**Computed ionisation energy, minimum direct gap and electron affinity of films with (11-20) faces that contain selenium**

We calculated the ionisation energy, minimum direct gap and electron affinity of 11 films with (11-20) faces that contain selenium. The method was HSE06@PBE, and the program was GPAW 26.7.0. The results fill the table below. These calculations start from structures that were already relaxed with PBEsol.

```
crystal          crystal structure    film  ionisation energy (eV)  minimum direct gap (eV)  electron affinity (eV)
MgCdSeS(11-20)                P3m1  12.5 Å                    6.86                    3.081                   3.782
Zn2SeS(11-20)                  R3m   3.9 Å                    6.68                    3.713                   2.970
ZnSe(11-20)               wurtzite   7.9 Å                    6.52                    3.178                   3.340
CdSe(11-20)               wurtzite  10.8 Å                    6.32                    2.192                   4.125
AlInSe3(11-20)                 R3c   6.6 Å                    6.21                    1.543                   4.670
Zn2TeSe(11-20)                 R3m   6.2 Å                    5.94                    2.648                   3.493
Cd2TeSe(11-20)                P3m1  11.1 Å                    5.88                    1.973                   3.906
Pb2SeS(11-20)                 R-3m   8.5 Å                    5.00                    1.761                   3.271
Tl3AsSe3(11-20)                R3m   9.7 Å                    4.99                    1.598                   3.391
NaSbTeSe(11-20)                R3m  10.6 Å                    4.80                    1.313                   3.565
K4TeSe(11-20)                 R-3m   5.6 Å                    4.12                    2.562                   1.592
```

At the top for minimum direct gap stands Zn2SeS(11-20), with 3.713 eV. At the bottom stands NaSbTeSe(11-20), with 1.313 eV. In most cases, the crystal with the larger minimum direct gap also has the higher ionisation energy. The tendency does not hold for K4TeSe(11-20) and AlInSe3(11-20). With 2.562 eV against 1.543 eV, K4TeSe(11-20) has the larger minimum direct gap, but with 4.12 eV against 6.21 eV, its ionisation energy is lower. Split the table in two. The 3 crystals that contain zinc average 3.180 eV in minimum direct gap, the rest 2.003 eV.